**Point defects in crystals that contain potassium: calculated change in volume per atom and substitution energy**

The table lists the change in volume per atom and substitution energy of 8 point defects in crystals that contain potassium, calculated with MACE-MPA-0+D3(BJ) in MACE.

| crystal | crystal structure | defect | change in volume (%) | substitution energy (eV) |
|---|---|---|---|---|
| KNa4Cl5 | R-3m | Cd-doped, cell of 30 atoms | 0.0 | 2.98 |
| K2Be2AsP | P-6m2 | Ge-doped, cell of 24 atoms | 0.3 | 1.85 |
| K2ZrO3 | Pnma | Rb-doped, cell of 24 atoms | 1.4 | 0.15 |
| KBr | CsCl type | Te-doped, cell of 32 atoms | 2.8 | 3.52 |
| CsKScAgCl6 | F-43m | Hg-doped, cell of 40 atoms | 1.4 | 0.72 |
| K2NaGaAs2 | C2/c | Hg-doped, cell of 24 atoms | 3.1 | 1.11 |
| K2O | P-3 | N-doped, cell of 27 atoms | 1.5 | 5.13 |
| KLiTe | P4/nmm | I-doped, −1% biaxial strain in the (001) plane, cell of 24 atoms | 2.7 | -0.08 |

In terms of change in volume per atom, Hg-doped K2NaGaAs2 comes top with 3.1 % and Cd-doped KNa4Cl5 bottom with 0.0 %. In this table there is no clear relation between the change in volume per atom and the substitution energy. All defects are taken as neutral. Their energies refer to exchange of atoms with the pure elements.